## Table of volume per atom and maximum zone-centre phonon frequency without LO shift for crystals that contain germanium

Calculations with SevenNet-l3i5 in SevenNet gave the volume per atom and maximum zone-centre phonon frequency without LO shift of 16 crystals that contain germanium shown in the table. Mean atomic masses are obtained from the formulas and are independent of the calculations.

```json
[
  {"crystal": "SiGe2SnO8 (Pmmm)", "mean atomic mass (u)": 35.00, "volume per atom (Å³)": 10.041, "max. phonon at Γ, no LO shift (cm⁻¹)": 874},
  {"crystal": "Zr2GeO6 (Immm)", "mean atomic mass (u)": 39.01, "volume per atom (Å³)": 10.772, "max. phonon at Γ, no LO shift (cm⁻¹)": 643},
  {"crystal": "MgTiGeO5 (Amm2)", "mean atomic mass (u)": 28.10, "volume per atom (Å³)": 11.408, "max. phonon at Γ, no LO shift (cm⁻¹)": 763},
  {"crystal": "Sr2TiGeO6 (Fm-3m)", "mean atomic mass (u)": 39.17, "volume per atom (Å³)": 11.816, "max. phonon at Γ, no LO shift (cm⁻¹)": 777},
  {"crystal": "MgGeN2 (P3m1)", "mean atomic mass (u)": 31.24, "volume per atom (Å³)": 12.306, "max. phonon at Γ, no LO shift (cm⁻¹)": 778},
  {"crystal": "Ge3N4 (P31c)", "mean atomic mass (u)": 39.13, "volume per atom (Å³)": 12.761, "max. phonon at Γ, no LO shift (cm⁻¹)": 841},
  {"crystal": "TiCo6SiGe5 (P-6m2)", "mean atomic mass (u)": 60.98, "volume per atom (Å³)": 12.770, "max. phonon at Γ, no LO shift (cm⁻¹)": 417},
  {"crystal": "TiCo6SiGe5 (P6mm)", "mean atomic mass (u)": 60.98, "volume per atom (Å³)": 12.798, "max. phonon at Γ, no LO shift (cm⁻¹)": 344},
  {"crystal": "Si3GeSn2C4 (R3m)", "mean atomic mass (u)": 44.23, "volume per atom (Å³)": 14.646, "max. phonon at Γ, no LO shift (cm⁻¹)": 928},
  {"crystal": "Mn2HgIr4Ge (R-3m)", "mean atomic mass (u)": 144.00, "volume per atom (Å³)": 14.797, "max. phonon at Γ, no LO shift (cm⁻¹)": 315},
  {"crystal": "NiPdGe2 (Pmn2_1)", "mean atomic mass (u)": 77.59, "volume per atom (Å³)": 15.118, "max. phonon at Γ, no LO shift (cm⁻¹)": 241},
  {"crystal": "CoNiRuGe6 (P3m1)", "mean atomic mass (u)": 72.72, "volume per atom (Å³)": 15.692, "max. phonon at Γ, no LO shift (cm⁻¹)": 256},
  {"crystal": "Ge7Sn (P-43m)", "mean atomic mass (u)": 78.39, "volume per atom (Å³)": 25.036, "max. phonon at Γ, no LO shift (cm⁻¹)": 227},
  {"crystal": "GeSe4C (C2)", "mean atomic mass (u)": 66.75, "volume per atom (Å³)": 28.196, "max. phonon at Γ, no LO shift (cm⁻¹)": 731},
  {"crystal": "Ge3Pb (P3m1)", "mean atomic mass (u)": 106.27, "volume per atom (Å³)": 28.499, "max. phonon at Γ, no LO shift (cm⁻¹)": 216},
  {"crystal": "Ge3Bi2Te3Se3 (C2/m)", "mean atomic mass (u)": 114.14, "volume per atom (Å³)": 29.038, "max. phonon at Γ, no LO shift (cm⁻¹)": 139}
]
```

In most cases, the larger the volume per atom, the higher the mean atomic mass. One exception: volume per atom is 28.196 Å³ for GeSe4C and 14.797 Å³ for Mn2HgIr4Ge, while mean atomic mass is 66.75 u for GeSe4C and 144.00 u for Mn2HgIr4Ge, so the mean atomic mass of GeSe4C is lower despite its larger volume per atom.

Whether each crystal can be synthesised is not determined by calculations of this kind, and some of them are hypothetical.